# Results for crystals that contain chlorine: density of states near the Fermi level, density, band gap and formation energy

For 7 crystals that contain chlorine, the density of states near the Fermi level, density, band gap and formation energy were calculated with PBEsol using GPAW 26.7.0. The results are collected in the following table.

| crystal | DOS within 0.2 eV of the Fermi level (states/eV per atom) | density (g/cm³) | band gap (eV) | formation energy (eV/atom) |
|---|---|---|---|---|
| Na2HgCl3 (P-3m1) | 0.74 | 4.15 | 0.0 | −1.2562 |
| Tl2Cu2Br3Cl3 (Cm) | 0.64 | 5.99 | 0.0 | −0.6505 |
| SrHgCl3 (R3c) | 0.36 | 4.32 | 0.0 | −1.5670 |
| Au2AsCl (R3m) | 0.31 | 9.09 | 0.0 | 0.1034 |
| Sn2NCl (P-4m2) | 0.28 | 5.70 | 0.0 | −0.1072 |
| CsInCl3 (cubic perovskite) | 0.18 | 3.83 | 0.0 | −1.4885 |
| BaMgAsCl (P4/nmm) | 0.17 | 3.93 | 0.0 | −1.3028 |

The highest formation energy in the table belongs to Au2AsCl (0.1034 eV/atom), the lowest to SrHgCl3 (−1.5670 eV/atom). A higher density mostly goes together with a higher formation energy in this table. Not every pair follows the trend, however. SrHgCl3 has a higher density than BaMgAsCl, with 4.32 g/cm³ compared with 3.93 g/cm³, but its formation energy of −1.5670 eV/atom is lower than the −1.3028 eV/atom of BaMgAsCl.

Measured band gaps are typically larger than those calculated with PBEsol.